### Maximum shift of a host atom, outward shift of the neighbours and defect formation energy for point defects in crystals that contain germanium

GPAW calculations with PBEsol gave the maximum shift of a host atom, outward shift of the neighbours and defect formation energy of the 12 point defects in crystals that contain germanium tabulated below.

| crystal | crystal structure | defect | max. shift of a host atom (Å) | mean outward shift of neighbours (Å) | defect formation energy (eV) |
|---|---|---|---|---|---|
| Si3Ge4Pb | P-4m2 | Ge vacancy (next to 4 Si), cell of 31 atoms | 2.275 | -0.637 | 0.6 |
| Si2Ge3C | P3m1 | C vacancy, cell of 23 atoms | 1.580 | -0.235 | -2.3 |
| Si3Ge2C | P3m1 | C vacancy, cell of 23 atoms | 1.289 | -1.289 | -1.4 |
| SiGe7Sn4 | P3m1 | Sn vacancy (site 3 of 4), cell of 35 atoms | 0.662 | -0.622 | 1.9 |
| Si5GeSn2 | Cmm2 | Sn vacancy, cell of 31 atoms | 0.657 | -0.426 | 2.2 |
| SiGe | Pmma | Ge vacancy, cell of 31 atoms | 0.474 | -0.355 | 3.0 |
| GeSiC2 | R3m | Ge-on-C antisite (next to 1 Ge and 3 Si), cell of 28 atoms | 0.280 | 0.276 | 3.0 |
| Ge2Sb4Te5Se3 | – | Te vacancy (site 1 of 5), sheet, cell of 27 atoms | 0.268 | -0.057 | 1.5 |
| GeSb2Te3Se | – | Te-on-Se antisite, sheet, cell of 28 atoms | 0.165 | 0.087 | 0.2 |
| WMoSi3Ge | P4mm | Ge vacancy, cell of 23 atoms | 0.150 | -0.052 | 2.5 |
| Ge3Sn | P3m1 | Sn-on-Ge antisite (site 5 of 6), cell of 32 atoms | 0.126 | 0.106 | 0.2 |
| Ba2SiGe | Amm2 | Ge-on-Si antisite, cell of 28 atoms | 0.036 | 0.035 | -0.3 |

The outward shift of the neighbours mostly falls as the maximum shift of a host atom rises, being smaller in crystals whose maximum shift of a host atom is larger. The Ge-on-C antisite in GeSiC2 is an exception: its maximum shift of a host atom is larger than that of the Ge vacancy in WMoSi3Ge (0.280 Å against 0.150 Å), yet its outward shift of the neighbours is larger (0.276 Å against -0.052 Å).

Likewise, the maximum shift of a host atom of the C vacancy in Si2Ge3C is larger than that of the Sn vacancy in SiGe7Sn4 (1.580 Å against 0.662 Å), while its outward shift of the neighbours is larger (-0.235 Å against -0.622 Å). The maximum shift of a host atom averages 0.823 Å among the 9 crystals that contain silicon and 0.186 Å among the others.